The following table gives calculated values of gap between filled and empty levels, maximum shift of a host atom and outward shift of the neighbours for 13 oxygen vacancies. All calculations used PBE and were run in VASP.

```
crystal        crystal structure                                      defect  gap between filled and empty levels (eV)  max. shift of a host atom (Å)  mean outward shift of neighbours (Å)
HfSnO4                     F-43m                 O vacancy, cell of 23 atoms                                     2.878                           0.40                                 −0.27
Lu2TaNbSi4O16              P-4m2   O vacancy (site 1 of 4), cell of 23 atoms                                     0.944                           0.23                                 −0.22
Na2MgSiO4                     Pc   O vacancy (site 2 of 4), cell of 31 atoms                                     2.755                           0.14                                 −0.13
ZrHf2MoO8                   Amm2   O vacancy (site 2 of 6), cell of 23 atoms                                     0.950                           0.53                                 −0.11
AlGa3O6                       R3   O vacancy (site 1 of 2), cell of 39 atoms                                     2.460                           0.35                                 −0.09
Si2GeSnO8                     C2   O vacancy (site 2 of 4), cell of 23 atoms                                     3.352                           0.48                                 −0.06
Ge3SnO8                     Cmmm   O vacancy (site 2 of 3), cell of 23 atoms                                     0.691                           0.16                                  0.01
BaZrO3                    I4/mcm   O vacancy (site 1 of 2), cell of 29 atoms                                     0.000                           0.04                                  0.04
Li2O                antifluorite                 O vacancy, cell of 23 atoms                                     1.966                           0.07                                  0.07
WO3                       P2_1/c   O vacancy (site 2 of 6), cell of 31 atoms                                     0.000                           0.38                                  0.36
Ta3VO10                     Amm2   O vacancy (site 5 of 6), cell of 27 atoms                                     0.000                           0.54                                  0.48
ZrTiPb2O6                   P4mm  O vacancy (next to 1 Ti), cell of 29 atoms                                     0.724                           0.76                                  0.51
Hf2VAlO8                     I-4  O vacancy (next to 1 Al), cell of 23 atoms                                     0.156                           0.71                                  0.69
```

The mean gap between filled and empty levels is 2.350 eV over the 3 crystals that contain silicon and 0.983 eV over the rest. Crystals with a larger outward shift of the neighbours tend to have a smaller gap between filled and empty levels. Compare the O vacancy in Si2GeSnO8 and the O vacancy in Lu2TaNbSi4O16: the outward shift of the neighbours is −0.06 Å for the O vacancy in Si2GeSnO8 and −0.22 Å for the O vacancy in Lu2TaNbSi4O16, so the O vacancy in Si2GeSnO8 has the larger outward shift of the neighbours. Its gap between filled and empty levels, however, is larger: 3.352 eV against 0.944 eV. A further exception is the O vacancy in ZrTiPb2O6. Its outward shift of the neighbours is larger than that of the O vacancy in BaZrO3 (0.51 Å against 0.04 Å), yet its gap between filled and empty levels is larger (0.724 eV against 0.000 eV).